**Distance to the site's neighbours and substitution energy in point defects in crystals that contain nitrogen**

What follows is a table of distance to the site's neighbours and substitution energy for 7 point defects in crystals that contain nitrogen, all of it calculated with HSE06 in the unnamed code.

```
crystal     crystal structure                            defect  mean distance to neighbours (Å)  substitution energy (eV)
NbN                 NiAs type        Cu-doped, cell of 36 atoms                             2.27                     3.838
ZrN                 rock salt        Ta-doped, cell of 54 atoms                             2.24                     1.903
Zr3SiGe2N8               Imm2        In-doped, cell of 28 atoms                             2.24                     5.985
ZrHfN2                  P-6m2         W-doped, cell of 36 atoms                             2.21                     3.688
TiN                 rock salt        Lu-doped, cell of 32 atoms                             2.21                     0.845
MoN                    P6_3mc        Cr-doped, cell of 32 atoms                             2.11                     0.938
W2N3                        –  O-doped, sheet, cell of 35 atoms                             2.06                    −3.403
```

Crystals with a larger distance to the site's neighbours mostly turn out to have a higher substitution energy as well. The rule does not hold for Cu-doped NbN compared with In-doped Zr3SiGe2N8. Its distance to the site's neighbours is larger (2.27 Å versus 2.24 Å), but its substitution energy is lower (3.838 eV versus 5.985 eV). Of all the crystals in the table, Cu-doped NbN has the largest distance to the site's neighbours, 2.27 Å. The smallest distance to the site's neighbours, 2.06 Å, belongs to O-doped W2N3.